For 10 crystals that contain oxygen, we calculated band gaps with RPBE, using GPAW 26.7.0. The results are given in the following table. The crystal structures used here had been relaxed beforehand with PBEsol. Note on the table: the mean atomic mass follows from the formula and is not an output of the calculations.

```json
[
  {"crystal": "W3SnO8 (Immm)", "mean atomic mass (u)": 66.5, "band gap (eV)": 0.000},
  {"crystal": "MgTa2O6 (P4_2/mnm)", "mean atomic mass (u)": 53.6, "band gap (eV)": 2.995},
  {"crystal": "PbTiO3 (P4mm)", "mean atomic mass (u)": 60.6, "band gap (eV)": 1.750},
  {"crystal": "CuO (P4_2/mmc)", "mean atomic mass (u)": 39.8, "band gap (eV)": 0.000},
  {"crystal": "HfSiO (P4/nmm)", "mean atomic mass (u)": 74.2, "band gap (eV)": 0.000},
  {"crystal": "HfO2 (P4_2/nmc)", "mean atomic mass (u)": 70.2, "band gap (eV)": 4.762},
  {"crystal": "Ga2InBiO6 (P-3m1)", "mean atomic mass (u)": 55.9, "band gap (eV)": 0.975},
  {"crystal": "Sb2PIO (P4/nmm)", "mean atomic mass (u)": 83.5, "band gap (eV)": 0.000},
  {"crystal": "NaLuHf2O6 (Pmm2)", "mean atomic mass (u)": 65.1, "band gap (eV)": 3.416},
  {"crystal": "ZnGa2SnO6 (P-6m2)", "mean atomic mass (u)": 42.0, "band gap (eV)": 0.000}
]
```

Crystals that contain hafnium, of which there are 3, show a mean band gap of 2.726 eV, while the other crystals average 0.817 eV. The band gap does not follow the mean atomic mass in any evident way for this set of crystals.